# Data set: mean nearest-neighbour distance, longitudinal speed of sound, bulk modulus and elastic constant C44 of crystals of space group P4/nmm

Here we report the mean nearest-neighbour distance, longitudinal speed of sound, bulk modulus and elastic constant C44 for 8 crystals of space group P4/nmm, all calculated with PET-MAD-S 1.6 using UPET.

```
crystal  mean nearest-neighbour distance (Å)  longitudinal speed of sound (km/s)  bulk modulus (GPa)  C44 (GPa)
WSe3                                    2.34                                2.98                29.5        6.5
CsZnBi                                  3.19                                2.12                15.3        7.6
BaGaGeF                                 2.64                                3.53                44.5       16.2
NaAgSe                                  2.86                                3.37                37.6       17.0
BaCdBiF                                 2.83                                2.81                35.5       20.1
ZrWN                                    2.24                                4.91               177.8       64.6
TiWN                                    2.18                                5.57               217.5      102.7
TaNbN                                   2.23                                5.73               244.1      107.6
```

The elastic constant C44 ranges from 6.5 GPa for WSe3 to 107.6 GPa for TaNbN. In most cases, a crystal whose elastic constant C44 is higher also has a higher bulk modulus. BaCdBiF breaks the pattern relative to BaGaGeF. Its elastic constant C44 is higher (20.1 GPa against 16.2 GPa), while its bulk modulus is lower (35.5 GPa against 44.5 GPa). Averaged over the 3 crystals that contain nitrogen, the elastic constant C44 comes to 91.6 GPa. The other crystals give a mean of 13.5 GPa.